Table of elastic constant C44, elastic constant C13 and elastic constant C11 for crystals that contain chlorine

The table below gives the elastic constant C44, elastic constant C13 and elastic constant C11 of 12 crystals that contain chlorine, calculated with PET-OMat-S in UPET.

| crystal | structure | C44 (GPa) | C13 (GPa) | C11 (GPa) |
|---|---|---|---|---|
| CuCl | wurtzite | 10 | 43.28 | 61.74 |
| In3BrCl2 | P-6m2 | 6 | 15.76 | 17.66 |
| CsLiCl2 | P4/nmm | 5 | 5.16 | 26.62 |
| ScAlCl6 | R-3 | 32 | 19.53 | 50.43 |
| LaClO | P4/nmm | 26 | 48.73 | 128.10 |
| Ag3AuCl4 | I4/mmm | 6 | 33.21 | 61.86 |
| Na4BN2Cl | P4/mmm | 0 | 0.00 | 49.46 |
| Cs2GePbCl6 | P4/mmm | 7 | 9.75 | 50.47 |
| Bi2SbCl | R-3m | 12 | 27.97 | 86.81 |
| Na2NiCl4 | I4_1/amd | 7 | 23.06 | 28.19 |
| Li4NCl | R-3m | 25 | 14.31 | 91.50 |
| Fe2PCl | P-4m2 | 25 | 0.46 | 73.38 |

Crystals with a higher elastic constant C44 tend, on the whole, to have a higher elastic constant C11 as well. An exception can be seen in ScAlCl6, whose elastic constant C44 (32 GPa) is higher than that of Bi2SbCl (12 GPa), while its elastic constant C11 (50.43 GPa) is lower than that of Bi2SbCl (86.81 GPa). The elastic constant C11 ranges from 17.66 GPa for In3BrCl2 to 128.10 GPa for LaClO.